The table below lists volume per atom, density and effective hole mass for 18 crystals that contain zinc, calculated with vdW-DF-C09 in SIESTA.

\begin{tabular}{lrrrr}
\hline
crystal & structure & volume per atom (Å³) & density (g/cm³) & hole mass (mₑ) \\
\hline
MgZnCd2Se4 & Cm & 26.65 & 4.91 & 0.267 \\
Li2ZnSnS4 & I-42m & 21.12 & 3.21 & 0.572 \\
ZnSiN2 & R3m & 10.56 & 4.77 & 0.554 \\
SrCaZnWO6 & Pc & 12.06 & 6.51 & 0.925 \\
SrZn2P2 & P-3m1 & 20.21 & 4.61 & 0.206 \\
Ca2ZnWO6 & P2\_1/c & 11.61 & 6.08 & 0.798 \\
Mg2Zn2CdSe5 & Imm2 & 25.56 & 4.46 & 0.393 \\
Zn3TeSe2 & I-4m2 & 25.02 & 5.33 & 0.205 \\
ZnTe & zinc blende & 28.96 & 5.53 & 0.183 \\
MgZn2SeS2 & P3m1 & 21.99 & 3.75 & 0.377 \\
CaZn2CdO4 & Amm2 & 14.60 & 4.94 & 0.642 \\
Zn2TeSe & P3m1 & 25.28 & 5.54 & 0.238 \\
Zn2GeO4 & spinel & 10.49 & 6.05 & 1.192 \\
Zn2AsI & R3m & 26.10 & 5.29 & 0.144 \\
ZnS & P6\_3mc & 19.76 & 4.09 & 0.403 \\
Zn3Te2Se & C222 & 26.08 & 5.63 & 0.202 \\
Li2ZnGeTe2Se2 & P1 & 26.65 & 4.40 & 0.342 \\
ZnAg2GeTe2Se2 & P1 & 26.59 & 5.99 & 0.169 \\
\hline
\end{tabular}

In most cases, the crystal with the larger volume per atom has the smaller effective hole mass. Mg2Zn2CdSe5 goes against this: its volume per atom is larger than that of SrZn2P2 (25.56 Å³ against 20.21 Å³), yet its effective hole mass is larger (0.393 mₑ against 0.206 mₑ). The volume per atom of ZnSiN2 (10.56 Å³) is close to that of Zn2GeO4 (10.49 Å³). Their effective hole mass values, 0.554 mₑ and 1.192 mₑ, are not.